## Table of Fermi velocity and density of states near the Fermi level for crystals that contain indium

The 11 crystals that contain indium in the table come with their Fermi velocity and density of states near the Fermi level. These are LDA results from Quantum ESPRESSO 7.5. Before these calculations, all structures had been relaxed with PBE. The mean atomic mass follows directly from each formula.

\begin{tabular}{lrrr}
\hline
crystal & mean Fermi velocity (×10⁵ m/s) & mean atomic mass (u) & DOS within 0.2 eV of the Fermi level (states/eV per atom) \\
\hline
TiIn (CsCl type) & 2.3 & 81.34 & 1.7 \\
TiIn (WC type) & 2.4 & 81.34 & 1.6 \\
TiIn (R-3m) & 2.6 & 81.34 & 1.1 \\
TiIn (P4/mmm) & 3.4 & 81.34 & 0.9 \\
InBSbAs (Pmm2) & 6.6 & 80.58 & 0.5 \\
ZnInNiSb (P3m1) & 7.7 & 90.16 & 0.4 \\
In2SbAs (R-3m) & 8.1 & 106.58 & 0.6 \\
In2F (CdI2 type) & 9.5 & 82.88 & 0.3 \\
In2Pt (antifluorite) & 10.7 & 141.57 & 0.4 \\
InCdAg2 (Pmm2) & 11.3 & 110.74 & 0.3 \\
AlIn (P4/mmm) & 14.5 & 70.90 & 0.4 \\
\hline
\end{tabular}

AlIn has the highest Fermi velocity here (14.5 ×10⁵ m/s). TiIn (CsCl type) has the lowest (2.3 ×10⁵ m/s). A higher density of states near the Fermi level mostly goes with a lower Fermi velocity here. AlIn breaks the pattern when set beside In2F. Its density of states near the Fermi level is higher (0.4 states/eV per atom against 0.3 states/eV per atom). Its Fermi velocity, however, is higher (14.5 ×10⁵ m/s against 9.5 ×10⁵ m/s).